## Table of density, volume per atom and minimum direct gap for crystals that contain gallium

We have now calculated the density, volume per atom and minimum direct gap for 9 crystals that contain gallium, using SCAN in VASP, and the results are collected in the table. The mean atomic mass needs no calculation, since the formula fixes it.

| crystal | structure | density (g/cm³) | volume per atom (Å³) | mean atomic mass (u) | minimum direct gap (eV) |
|---|---|---|---|---|---|
| GaN | rock salt | 7.434 | 9.351 | 42 | 3.3 |
| MgGa2O4 | spinel | 5.227 | 10.335 | 33 | 4.0 |
| Sc2AlGaN4 | I-4 | 3.999 | 12.595 | 30 | 3.3 |
| KGaF4 | I-4m2 | 3.333 | 15.346 | 31 | 6.1 |
| CsGaF4 | I-4m2 | 3.979 | 19.381 | 46 | 6.5 |
| GaP | wurtzite | 4.135 | 20.217 | 50 | 1.7 |
| Al3Ga2P5 | I-4m2 | 3.064 | 20.337 | 38 | 1.9 |
| Ga2AsP | P-4m2 | 4.745 | 21.464 | 61 | 1.4 |
| AlGaIn2P4 | P-4m2 | 4.110 | 22.738 | 56 | 1.7 |

At the top end of the volume per atom column is AlGaIn2P4 (22.738 Å³), and at the bottom end is GaN (9.351 Å³). Where the volume per atom is larger, the mean atomic mass is usually higher too.

The trend does not hold for KGaF4 compared with GaN. With 15.346 Å³ against 9.351 Å³, KGaF4 has the larger volume per atom, but its mean atomic mass of 31 u is lower than that of GaN, which is 42 u. For the 4 crystals that contain phosphorus, the volume per atom comes to 21.189 Å³ on average, against 13.402 Å³ for the remaining ones.